## Table of change in volume per atom, distance to the site's neighbours and maximum gap near the Fermi level for tellurium-doped crystals

This table contains calculated change in volume per atom, distance to the site's neighbours and maximum gap near the Fermi level for 8 tellurium-doped crystals. Method: PBE+D3(BJ). Program: unnamed code.

| crystal | crystal structure | defect | change in volume (%) | mean distance to neighbours (Å) | max. gap near the Fermi level (eV) |
|---|---|---|---|---|---|
| ZrS2 | CdI2 type | Te-doped, cell of 27 atoms | 2.577 | 2.881 | 0.5 |
| SnSeS | P2/m | Te-doped, cell of 24 atoms | 1.694 | 2.883 | 0.5 |
| Ga3InSe4 | P3m1 | Te-doped, cell of 32 atoms | 1.445 | 2.781 | 0.5 |
| WMoSe2S2 | Cm | Te-doped, cell of 36 atoms | 2.531 | 2.690 | 0.8 |
| WSeS | C2/m | Te-doped, cell of 24 atoms | 1.719 | 2.711 | 0.8 |
| AgBiP2Se6 | R-3 | Te-doped, cell of 40 atoms | 0.846 | 2.466 | 1.0 |
| ZrHfBr8 | P2 | Te-doped, cell of 40 atoms | 0.612 | 2.727 | 1.2 |
| ScCl3 | R-3 | Te-doped, +1.5% biaxial strain in the (0001) plane, cell of 32 atoms | 1.402 | 2.874 | 1.4 |

The change in volume per atom is largest for Te-doped ZrS2 (2.577 %) and smallest for Te-doped ZrHfBr8 (0.612 %). Where the maximum gap near the Fermi level is larger, the change in volume per atom is mostly smaller. The tendency does not hold in every case. Compare Te-doped WMoSe2S2 and Te-doped Ga3InSe4: the former has the larger maximum gap near the Fermi level (0.8 eV against 0.5 eV), but its change in volume per atom is larger (2.531 % against 1.445 %). For the 4 entries that contain sulfur, the mean change in volume per atom is 2.130 %, compared with 1.076 % for all other entries.